Table of Fermi velocities for crystals that contain lead

Listed below are 8 crystals that contain lead with their Fermi velocities, as obtained from PBE calculations in FLEUR. Lattice parameters and atomic positions come from an earlier relaxation with PBEsol. The mean atomic mass derives from the composition alone and was not part of the calculations.

```
crystal            mean Fermi velocity (×10⁵ m/s)  mean atomic mass (u)
Ni2RuPb (Heusler)                             1.6                   106
SiPbBi2 (R3m)                                 5.9                   163
YPb2 (P6/mmm)                                 6.1                   168
PtPbTeS (R3m)                                 6.9                   140
CuPbBi2 (P4/mmm)                              9.4                   172
ZnPbBi2 (P4/mmm)                             10.0                   173
MgPb (Pmma)                                  11.4                   116
InPb (R-3m)                                  12.0                   161
```

Of all entries, InPb has the highest Fermi velocity, 12.0 ×10⁵ m/s, and Ni2RuPb the lowest Fermi velocity, 1.6 ×10⁵ m/s. Sorting the entries by mean atomic mass does not bring the Fermi velocity into any clear order. Although SiPbBi2 and InPb are close in mean atomic mass, at 163 u and 161 u, they differ clearly in Fermi velocity, at 5.9 ×10⁵ m/s and 12.0 ×10⁵ m/s.